## Crystals that contain copper: heat capacity at 300 K, density and maximum zone-centre phonon frequency without LO shift

We compute the heat capacity at 300 K, density and maximum zone-centre phonon frequency without LO shift of 10 crystals that contain copper with PET-OMAD-S, using UPET, and collect the results in the table.

<table>
<tr><th>crystal</th><th>structure</th><th>isobaric heat capacity at 300 K (J/(K·mol of atoms))</th><th>density (g/cm³)</th><th>max. phonon at Γ, no LO shift (cm⁻¹)</th></tr>
<tr><td>CuPtSb2</td><td>P-3m1</td><td>24.9</td><td>10.47</td><td>210.62</td></tr>
<tr><td>CuPt</td><td>WC type</td><td>24.7</td><td>16.02</td><td>234.40</td></tr>
<tr><td>Cu3Pd</td><td>Cu3Au type</td><td>24.3</td><td>10.10</td><td>244.31</td></tr>
<tr><td>ZnCu2GeSe4</td><td>I-42m</td><td>23.8</td><td>5.64</td><td>258.26</td></tr>
<tr><td>NiCu</td><td>P4/mmm</td><td>23.8</td><td>9.43</td><td>286.34</td></tr>
<tr><td>RbCu4S3</td><td>P4/mmm</td><td>25.1</td><td>5.22</td><td>288.76</td></tr>
<tr><td>TiAlCuIr</td><td>F-43m</td><td>23.6</td><td>9.99</td><td>302.72</td></tr>
<tr><td>AlNiCu</td><td>Imm2</td><td>23.2</td><td>7.05</td><td>306.02</td></tr>
<tr><td>MgCu2</td><td>cubic Laves</td><td>24.0</td><td>6.03</td><td>306.48</td></tr>
<tr><td>Li2CuGe</td><td>F-43m</td><td>22.4</td><td>4.91</td><td>425.35</td></tr>
</table>

At 25.1 J/(K·mol of atoms), the heat capacity at 300 K of RbCu4S3 exceeds that of every other crystal here, and at 22.4 J/(K·mol of atoms), the heat capacity at 300 K of Li2CuGe falls below all the rest. A higher maximum zone-centre phonon frequency without LO shift tends to go with a lower heat capacity at 300 K in this set. RbCu4S3 and Cu3Pd run against this tendency: RbCu4S3 has the higher maximum zone-centre phonon frequency without LO shift of the two (288.76 cm⁻¹ against 244.31 cm⁻¹), yet its heat capacity at 300 K, 25.1 J/(K·mol of atoms), is higher than that of Cu3Pd, 24.3 J/(K·mol of atoms).